The density of states near the Fermi level and substitution energy given here for 11 point defects in crystals that contain tin were obtained by calculation, with PBEsol as the method and Quantum ESPRESSO as the code.

<table>
<tr><th>crystal</th><th>crystal structure</th><th>defect</th><th>DOS within 0.4 eV of the Fermi level (states/eV per atom)</th><th>substitution energy (eV)</th></tr>
<tr><td>HgSn2Pb3Se6</td><td>P-1</td><td>Au-doped, cell of 36 atoms</td><td>0.25</td><td>1.5</td></tr>
<tr><td>MgSnAs2</td><td>R3m</td><td>Cu-doped, cell of 28 atoms</td><td>0.21</td><td>1.3</td></tr>
<tr><td>Zr3Sn</td><td>Pm-3n</td><td>W-doped, cell of 32 atoms</td><td>1.26</td><td>1.3</td></tr>
<tr><td>TiCo2Sn</td><td>Heusler</td><td>Zn-doped, cell of 32 atoms</td><td>0.54</td><td>1.0</td></tr>
<tr><td>Ge3Sn</td><td>R3m</td><td>B-doped, cell of 28 atoms</td><td>0.13</td><td>0.8</td></tr>
<tr><td>SnP</td><td>rock salt</td><td>Si-doped, cell of 32 atoms</td><td>0.33</td><td>0.7</td></tr>
<tr><td>MgCuSn</td><td>half-Heusler</td><td>Li-doped, cell of 24 atoms</td><td>0.34</td><td>0.2</td></tr>
<tr><td>SiGeSn</td><td>P3m1</td><td>Ga-doped, cell of 24 atoms</td><td>0.13</td><td>0.0</td></tr>
<tr><td>Si5Sn3</td><td>P3m1</td><td>Ga-doped, cell of 32 atoms</td><td>0.19</td><td>0.0</td></tr>
<tr><td>Cs4Au7Sn2</td><td>R-3m</td><td>Li-doped, cell of 26 atoms</td><td>0.26</td><td>0.0</td></tr>
<tr><td>Ag3Sn</td><td>Pmmn</td><td>Pd-doped, cell of 32 atoms</td><td>0.27</td><td>-0.7</td></tr>
</table>

In this table, substitution energy and density of states near the Fermi level show no clear relation to each other.

Each defect is neutral, and its energy is for atoms exchanged with the pure elements.